For 13 crystals of three elements I calculated net spin moment per atom, volume per atom and formation energy with PBE. The runs were done in VASP, and the results are in the table. Mean atomic mass comes from the formula alone, not from the calculations.

```
crystal             net moment per atom (μB)  volume per atom (Å³)  formation energy (eV/atom)  mean atomic mass (u)
CrB2C2 (Pnnm)                           0.00                  8.00                      -0.029                  19.5
V2CrO6 (I-42m)                          0.44                 10.28                      -1.915                  27.8
Co2RhRu (C2/m)                          0.75                 12.53                       0.144                  80.5
YFe10Re2 (Immm)                         1.46                 13.12                      -0.039                  78.4
Ta4Cr4Si7 (I4/mmm)                      0.00                 13.79                      -0.431                  75.2
Cr6Ga16Co7 (Fm-3m)                      0.58                 13.80                      -0.130                  63.5
V2PdRh2 (Cmcm)                          0.34                 14.13                      -0.284                  82.8
ZrCr2Pd9 (I4/mmm)                       0.00                 15.50                      -0.319                  96.1
LaFe4As12 (Im-3)                        0.03                 17.19                      -0.406                  74.2
Ni3Ge5As6 (I-43m)                       0.00                 18.90                       0.042                  70.6
K4Co7Pb2 (R-3m)                         0.00                 25.86                       0.560                  75.6
BaFe3Pb6 (Cmcm)                         0.70                 26.64                       0.106                 154.8
BaMnGe (P4/nmm)                         0.00                 29.58                      -0.333                  88.3
```

Net spin moment per atom and formation energy show no clear relation in this table.